# Calculated elastic constant C12, density and Young's modulus for crystals that contain nitrogen

Below are the elastic constant C12, density and Young's modulus of 12 crystals that contain nitrogen. The calculations used PET-MAD-S 1.6 as implemented in UPET.

```
crystal,structure,C12 (GPa),density (g/cm³),Young's modulus (GPa)
Ni2NF,P-4m2,61,6.14,127.21
ZrHf2N4,spinel,174,9.06,261.31
NbN,I4_1md,145,8.13,516.66
Ga4Sb3N,P-43m,48,5.81,79.12
Ba2VBiN4,P4mm,94,6.91,63.71
ZrHfSiN,R3m,96,8.46,219.19
Ti2TaWN2,P4mm,203,11.05,216.94
CrN,WC type,142,6.77,397.46
InBi3N4,Pm-3m,86,10.57,198.31
V6CN2,P312,161,6.10,325.45
ScAlIn4As4N2,P3m1,52,5.25,66.69
ZrTaNb4N6,P3m1,162,9.25,432.12
```

The elastic constant C12 ranges from 48 GPa for Ga4Sb3N to 203 GPa for Ti2TaWN2. There is a tendency for the elastic constant C12 to be higher when the Young's modulus is higher. NbN and Ti2TaWN2 go against this tendency. NbN has the higher Young's modulus (516.66 GPa against 216.94 GPa), yet its elastic constant C12 is lower: 145 GPa against 203 GPa. The Young's modulus hardly separates ZrHfSiN (219.19 GPa) from Ti2TaWN2 (216.94 GPa). Their elastic constants C12, 96 GPa and 203 GPa, are clearly apart. Keep in mind that such calculations do not show whether a crystal can be made. Some of the crystals listed exist only on paper.